### Computed minimum direct gaps across crystals that contain gallium

Using SIESTA 5.4.2 with WC, we calculated the minimum direct gaps of 10 crystals that contain gallium. The results are tabulated here. Prior to these calculations, the geometries were relaxed using r2SCAN. The formula alone determines the mean atomic mass listed in the table.

\begin{tabular}{lrrr}
\hline
crystal & structure & minimum direct gap (eV) & mean atomic mass (u) \\
\hline
Al3GaO6 & R-3 & 4.9 & 25 \\
GaIn3P4 & R3m & 0.5 & 67 \\
GaN & wurtzite & 1.9 & 42 \\
Ga6AsN5 & P31m & 1.0 & 47 \\
YGaN2 & C2/m & 1.7 & 47 \\
Al5Ga3As8 & Cm & 1.1 & 59 \\
Ti2GaPt2Sb & I-42d & 0.7 & 113 \\
Ga2O3 & R-3c & 3.0 & 37 \\
HfGa4Si2GeO14 & Cm & 2.8 & 37 \\
Al2Ga3InN6 & Cm & 1.7 & 38 \\
\hline
\end{tabular}

Among all entries, Al3GaO6 has the largest minimum direct gap at 4.9 eV, while GaIn3P4 has the smallest at 0.5 eV. The data show a tendency for minimum direct gap to be smaller where mean atomic mass is higher. An exception is GaN, whose mean atomic mass of 42 u exceeds that of Al2Ga3InN6 (38 u), yet whose minimum direct gap (1.9 eV) is larger than that of Al2Ga3InN6 (1.7 eV). Among the 3 crystals that contain oxygen, the mean minimum direct gap is 3.6 eV. For all others it is 1.2 eV.